The 8 crystals of two elements in the table below were treated with PET-MAD-S 1.6+D3(BJ) in UPET 0.3.1, and their calculated basal-plane lattice thermal conductivity at 300 K, density and volume per atom are listed. The mean atomic mass is not a calculated quantity but follows directly from the chemical formula.

| crystal | mean atomic mass (u) | basal-plane lattice thermal conductivity at 300 K (W/(m K)) | density (g/cm³) | volume per atom (Å³) |
|---|---|---|---|---|
| NiO2 (CdI2 type) | 30.2 | 345 | 5.048 | 9.944 |
| AlF3 (R-3c) | 21.0 | 17 | 3.320 | 10.500 |
| MgO (P4_2/mnm) | 20.2 | 69 | 2.741 | 12.210 |
| AlP (wurtzite) | 29.0 | 122 | 2.369 | 20.313 |
| HfS2 (CdI2 type) | 80.9 | 16 | 6.006 | 22.360 |
| CdS (wurtzite) | 72.2 | 11 | 4.804 | 24.970 |
| SiSn (wurtzite) | 73.4 | 58 | 4.509 | 27.032 |
| ZnTe (R-3m) | 96.5 | 7 | 5.851 | 27.383 |

Values of the density range from 2.369 g/cm³ for AlP to 6.006 g/cm³ for HfS2. In general, the density tends to be higher where the mean atomic mass is higher. SiSn and NiO2 depart from this pattern: with 73.4 u against 30.2 u, SiSn has the higher mean atomic mass, yet its density of 4.509 g/cm³ is lower than the 5.048 g/cm³ found for NiO2. The volume per atom of SiSn, 27.032 Å³, exceeds that of NiO2, 9.944 Å³, by enough to outweigh its heavier atoms, so SiSn is the less dense crystal.